Computed change in volume per atom and maximum atomic spin moment, point defects in crystals that contain silicon

The table lists the change in volume per atom and maximum atomic spin moment of 7 point defects in crystals that contain silicon, calculated with PBEsol in VASP.

| crystal | crystal structure | defect | change in volume (%) | max. spin moment of an atom (μB) |
|---|---|---|---|---|
| SiGeO4 | Cm | 25% B | -6.45 | 0.3 |
| AlAgSiO4 | I-4 | Ga-doped, cell of 35 atoms | 0.25 | 0.1 |
| MgSiN2 | Pna2_1 | Sb-doped, cell of 32 atoms | 4.11 | 0.2 |
| CoMoSi | half-Heusler | 12.5% Ru | 1.94 | 0.4 |
| Cr3Si | Fm-3m | Mo-doped, cell of 32 atoms | 1.44 | 0.8 |
| SiO2 | P3_221 | Ga-doped, cell of 27 atoms | 3.17 | 0.1 |
| ScVSi2S2 | P4mm | As-doped, cell of 24 atoms | 0.81 | 0.1 |

Sorting by maximum atomic spin moment does not sort the crystals by change in volume per atom in any clear way.